## Longitudinal speed of sound, band gap, elastic constant C13 and elastic constant C33 for a set of crystals of space group I-4m2 that contain sulfur

We report the longitudinal speed of sound, band gap, elastic constant C13 and elastic constant C33 of 8 crystals of space group I-4m2 that contain sulfur. The values were obtained from PBE calculations in VASP.

| crystal | longitudinal speed of sound (km/s) | band gap (eV) | C13 (GPa) | C33 (GPa) |
|---|---|---|---|---|
| Zn3TeS2 | 4.524 | 1.066 | 46 | 79.5 |
| Zn3Te2S | 4.031 | 0.956 | 39 | 69.1 |
| Cd3Se2S | 3.663 | 0.623 | 42 | 59.6 |
| Mg3Te2S | 4.203 | 2.030 | 34 | 45.6 |
| CdHg4S5 | 3.294 | 0.000 | 45 | 61.7 |
| Hg3TeS2 | 2.898 | 0.000 | 39 | 53.0 |
| Zn5TeSe2S2 | 4.442 | 1.008 | 47 | 79.2 |
| Cd3TeS2 | 3.652 | 0.498 | 40 | 56.1 |

Crystals with a higher longitudinal speed of sound tend to have a larger band gap as well. The tendency does not hold for Zn3TeS2 and Mg3Te2S. Although Zn3TeS2 has a higher longitudinal speed of sound, 4.524 km/s compared with 4.203 km/s, its band gap of 1.066 eV is smaller than the 2.030 eV of Mg3Te2S. The series Zn3TeS2 1.066 eV, Cd3TeS2 0.498 eV, Hg3TeS2 0.000 eV replaces one element by the next one down its group. The band gap falls with each replacement. For the 3 crystals that contain cadmium, the mean band gap is 0.374 eV. The remaining crystals average 1.012 eV.